Listed below are the minimum direct gap and mean nearest-neighbour distance of 8 single layers, each of them calculated at the PBEsol level with SIESTA.

```
crystal,minimum direct gap (eV),mean nearest-neighbour distance (Å)
GeBrN,1.512,2.180
ZrHfTiSe6,0.236,2.611
CdI2,2.776,2.980
AlCl3,5.415,2.342
Sb2TeSe2,1.024,2.919
GeBiSbTe4,0.599,3.012
Sn2Se3S,0.911,2.672
ZrHfSe4,0.435,2.667
```

The mean nearest-neighbour distance offers little guidance as to the minimum direct gap here, since the two show no clear connection across the table.